Below are 17 titanium-doped crystals with their distance to the site's neighbours and gap between filled and empty levels. The values come from r2SCAN+rVV10 calculations run in the unnamed code.

\begin{tabular}{lrrrr}
\hline
crystal & crystal structure & defect & mean distance to neighbours (Å) & gap between filled and empty levels (eV) \\
\hline
WO3 & P4/nmm & Ti-doped, cell of 32 atoms & 1.8990 & 0.000 \\
ZnGaNO & Pca2\_1 & Ti-doped, cell of 32 atoms & 1.9075 & 0.000 \\
YScInN3 & Imm2 & Ti-doped, cell of 54 atoms & 2.2236 & 0.000 \\
Mg2AlAgTe4 & I-42m & Ti-doped, cell of 40 atoms & 2.6902 & 0.707 \\
Al2In3N5 & R3m & Ti-doped, cell of 40 atoms & 1.9370 & 0.000 \\
GeBiSb3Se7 & P3m1 & Ti-doped, cell of 48 atoms & 2.6741 & 0.000 \\
Mo3Te4 & R-3 & Ti-doped, cell of 28 atoms & 2.8572 & 0.000 \\
LaAlO3 & R-3c & Ti-doped, cell of 40 atoms & 1.9911 & 0.762 \\
ScAlN2 & P-3m1 & Ti-doped, cell of 48 atoms & 2.1210 & 0.000 \\
MnNiF6 & R-3 & Ti-doped, cell of 32 atoms & 1.8658 & 1.839 \\
MgMnCr4Se8 & F-43m & Ti-doped, cell of 28 atoms & 2.6006 & 0.106 \\
InCd2AgS4 & I-42m & Ti-doped, cell of 40 atoms & 2.3488 & 0.035 \\
InSe & R3m & Ti-doped, cell of 28 atoms & 2.6421 & 0.665 \\
GaInTe2 & I4/mcm & Ti-doped, cell of 32 atoms & 2.6347 & 0.000 \\
CdGeP2 & I-42d & Ti-doped, cell of 32 atoms & 2.4691 & 0.660 \\
SiN2 & Pa-3 & Ti-doped, cell of 48 atoms & 2.0063 & 2.201 \\
Ca2VO3 & C2/m & Ti-doped, cell of 48 atoms & 2.2079 & 0.626 \\
\hline
\end{tabular}

The gap between filled and empty levels and the distance to the site's neighbours show no clear relation in this table. The distance to the site's neighbours ranges from 1.8658 Å for Ti-doped MnNiF6 to 2.8572 Å for Ti-doped Mo3Te4. Splitting the table helps here. The 3 crystals that contain tellurium have a mean distance to the site's neighbours of 2.7274 Å, the others one of 2.2067 Å.